### Calculated minimum direct gap and electron affinity for a set of films with (11-20) faces

The minimum direct gap and electron affinity shown below for 17 films with (11-20) faces were calculated with HSE06@PBE, with every run done in GPAW. Before these calculations, all structures were relaxed with a different method, PBE.

| crystal | crystal structure | film | minimum direct gap (eV) | electron affinity (eV) |
|---|---|---|---|---|
| Cd2SeS(11-20) | R3m | 8.6 Å | 2.3 | 4.2 |
| Cd4SeS3(11-20) | P3m1 | 10.6 Å | 2.3 | 4.2 |
| ZnCdTeSe(11-20) | R3m | 19.7 Å | 1.7 | 4.2 |
| CdS(11-20) | wurtzite | 8.4 Å | 2.7 | 4.1 |
| Al2AsP(11-20) | R3m | 7.9 Å | 2.3 | 4.0 |
| CdTe(11-20) | wurtzite | 11.7 Å | 2.0 | 3.8 |
| Ga3AlN4(11-20) | P3m1 | 8.0 Å | 3.0 | 3.6 |
| AlGaInAs3(11-20) | P3m1 | 4.2 Å | 2.4 | 3.4 |
| MgZnO2(11-20) | P-6m2 | 7.0 Å | 3.9 | 3.4 |
| Al2O3(11-20) | R-3 | 7.3 Å | 5.3 | 3.3 |
| Li4CdP2(11-20) | R-3m | 10.9 Å | 1.6 | 3.3 |
| Li2TaNbO6(11-20) | R-3 | 10.4 Å | 5.1 | 2.9 |
| ZnTe(11-20) | wurtzite | 4.4 Å | 3.5 | 2.7 |
| AlN(11-20) | – | 11 Å, Al at the surface | 4.2 | 2.5 |
| BN(11-20) | wurtzite | 10.2 Å | 5.8 | 2.1 |
| BaHgO2(11-20) | R-3m | 4.2 Å | 4.3 | 1.7 |
| CaHCl(11-20) | P6_3/mmc | 7.7 Å | 4.7 | 1.1 |

- The minimum direct gap ranges from 1.6 eV for Li4CdP2(11-20) to 5.8 eV for BN(11-20).
- Sorting the table by electron affinity shows the minimum direct gap mostly decreasing as the electron affinity increases.
- The trend has exceptions. CdS(11-20) has a larger electron affinity than Li4CdP2(11-20) (4.1 eV against 3.3 eV), yet its minimum direct gap, 2.7 eV, is larger than that of Li4CdP2(11-20), 1.6 eV.